### Crystals that contain magnesium: band gaps

Table of band gaps for 9 crystals that contain magnesium. The calculations were done in VASP 6.6.1 with r2SCAN. Before these calculations, all structures had been relaxed with PBE. The mean atomic mass is not a calculated result. It follows directly from the formula.

| crystal | structure | mean atomic mass (u) | band gap (eV) |
|---|---|---|---|
| Mg2CdO3 | P3m1 | 34.84 | 1.453 |
| Mg2ZnCdO4 | P3m1 | 36.30 | 1.164 |
| MgTi11Si8 | P4/m | 38.78 | 0.000 |
| Mg3Zn3Cd2O8 | P3m1 | 38.87 | 1.056 |
| Mg10AlIn3 | Cm | 43.89 | 0.000 |
| MgTa2O6 | P4_2/mnm | 53.58 | 3.264 |
| Mg2CdHg3O6 | P3m1 | 71.57 | 0.000 |
| MgZnCd6Se5S3 | Cm | 78.45 | 1.318 |
| MgZn2Cd2Te5 | R3m | 101.79 | 1.286 |

Sorting by band gap leaves the mean atomic mass column without any clear trend.